## Tabulated distance to the site's neighbours and change in volume per atom for antimony-doped crystals

Here we turn to 10 antimony-doped crystals. Their distance to the site's neighbours and change in volume per atom, as listed in the table, come from calculations with PBE performed in VASP.

```
crystal	crystal structure	defect	mean distance to neighbours (Å)	change in volume (%)
ZrHfO4	P-4m2	Sb-doped, cell of 24 atoms	2.103	1.244
SiGe	P-6m2	Sb-doped, cell of 36 atoms	2.641	2.030
Mg2SeS	P-4m2	Sb-doped, cell of 32 atoms	2.772	1.864
MgTi2MnO6	R3	Sb-doped, cell of 40 atoms	2.033	1.630
CoNi3Si8	Pm-3m	Sb-doped, cell of 24 atoms	2.465	4.487
Si	R-3	Sb-doped, cell of 32 atoms	2.641	2.192
BaSnO3	cubic perovskite	Sb-doped, cell of 40 atoms	2.045	1.143
Se	P3_121	Sb-doped, −0.8% biaxial strain in the (0001) plane, cell of 27 atoms	2.672	0.699
Bi2SeO2	I4/mmm	Sb-doped, cell of 25 atoms	3.619	2.451
MoN	P6_3/mmc	Sb-doped, cell of 32 atoms	2.402	2.836
```

The largest distance to the site's neighbours in the table, 3.619 Å, belongs to Sb-doped Bi2SeO2, whereas Sb-doped MgTi2MnO6 has the smallest, 2.033 Å. Ordering the crystals by change in volume per atom does not bring any clear order into their values of distance to the site's neighbours. Taken together, the 3 crystals that contain selenium reach a mean distance to the site's neighbours of 3.021 Å. For the remaining crystals the mean is 2.333 Å.